Computed band gap and ionisation energy for films with (10-10) faces that contain nitrogen

I calculated the band gap and ionisation energy of 10 films with (10-10) faces that contain nitrogen with HSE06@PBE, running GPAW 26.7.0, and set out the values in the table below. I did not relax the structures with the method used for the properties but beforehand, with PBE.

```
crystal            crystal structure                     film  band gap (eV)  ionisation energy (eV)
BN(10-10)                   wurtzite                   15.5 Å           5.30                     7.3
AlGa5N6(10-10)                  P31m                    9.6 Å           3.15                     6.8
Al5GaN6(10-10)                  P31m                   14.1 Å           4.16                     6.8
AlN(10-10)                  wurtzite                   16.3 Å           3.98                     6.6
GaN(10-10)                  wurtzite                    8.4 Å           2.64                     6.5
Al5InN6(10-10)                  P31m                    4.8 Å           2.83                     6.5
AlGa2In3N6(10-10)               P31m                   15.2 Å           1.62                     6.0
AlIn5N6(10-10)                  P31m                    5.3 Å           1.18                     5.8
Ga3InN4(10-10)                     –  11 Å, In at the surface           1.39                     5.6
In2AsN(10-10)                      –    8 Å, N at the surface           0.58                     5.1
```

- The largest band gap in the table belongs to BN(10-10) and the smallest to In2AsN(10-10).
- By and large, band gap and ionisation energy move in the same direction in this table.
- A counterexample: AlN(10-10) (band gap 3.98 eV, ionisation energy 6.6 eV) and AlGa5N6(10-10) (band gap 3.15 eV, ionisation energy 6.8 eV). The band gap of AlN(10-10) is larger, yet its ionisation energy is lower.
- The mean band gap is 1.52 eV for the 5 crystals that contain indium and 3.85 eV for all the others.